## Crystals that contain tin and their maximum zone-centre phonon frequency without LO shift and bulk modulus

Here we collect the maximum zone-centre phonon frequency without LO shift and bulk modulus of 10 crystals that contain tin. The values come from calculations with PET-OMat-S, run in UPET.

\begin{tabular}{lrrr}
\hline
crystal & structure & max. phonon at Γ, no LO shift (cm⁻¹) & bulk modulus (GPa) \\
\hline
HfSi5SnC5 & P3m1 & 957 & 153.2 \\
Si5SnN8 & R-3m & 881 & 252.7 \\
Si3GeSn2N8 & C2 & 874 & 190.1 \\
HfSn5N8 & I-4 & 756 & 99.7 \\
Si7Sn5 & Cm & 445 & 55.8 \\
CoAgSn & I4/mmm & 212 & 100.5 \\
Cu5AuSn2 & Amm2 & 198 & 100.9 \\
Cu3Au3Sn2 & Pm & 169 & 90.0 \\
CdSnTeS & P4/mmm & 157 & 47.8 \\
Cd2SnTe2Se & P-3m1 & 138 & 46.2 \\
\hline
\end{tabular}

HfSi5SnC5 has the highest maximum zone-centre phonon frequency without LO shift in the table, 957 cm⁻¹. Cd2SnTe2Se has the lowest, 138 cm⁻¹. The maximum zone-centre phonon frequency without LO shift and the bulk modulus tend to rise together. A higher maximum zone-centre phonon frequency without LO shift usually goes with a higher bulk modulus. HfSn5N8 and Cu5AuSn2 go against this trend. HfSn5N8 has the higher maximum zone-centre phonon frequency without LO shift of the two, 756 cm⁻¹ against 198 cm⁻¹. Yet its bulk modulus is lower: 99.7 GPa against 100.9 GPa. Crystals that contain silicon number 4. On average their maximum zone-centre phonon frequency without LO shift is 789 cm⁻¹, against 272 cm⁻¹ for the others.